I calculated the minimum direct gaps of 11 crystals of space group R-3m with r2SCAN, using VASP 6.6.1, and the values are collected below. The calculations start from structures previously relaxed with PBEsol. The mean atomic mass is not a calculated result but follows from the formula.

\begin{tabular}{lrr}
\hline
crystal & mean atomic mass (u) & minimum direct gap (eV) \\
\hline
SnPb4Te5 & 158.6 & 0.8 \\
Ge3Sn3N8 & 49.0 & 0.9 \\
YScGa2N4 & 41.2 & 1.5 \\
Li6SbAs & 29.8 & 2.0 \\
AlGa4N5 & 37.6 & 2.2 \\
ScGa2InN4 & 44.4 & 2.4 \\
CuScO2 & 35.1 & 2.5 \\
Ba2AuClO2 & 89.8 & 2.6 \\
Ba2CuClO2 & 67.6 & 2.6 \\
Ba2AgClO2 & 75.0 & 3.0 \\
RbLaS2 & 72.1 & 3.2 \\
\hline
\end{tabular}

RbLaS2 has the largest minimum direct gap in the table (3.2 eV), and SnPb4Te5 has the smallest minimum direct gap (0.8 eV). I find no clear link between the mean atomic mass and the minimum direct gap in this set. The 4 crystals that contain oxygen have a mean minimum direct gap of 2.7 eV, the others one of 1.9 eV. I find no consistent direction for the minimum direct gap along Ba2CuClO2 2.6 eV, Ba2AgClO2 3.0 eV, Ba2AuClO2 2.6 eV, a series in which one element moves down its group.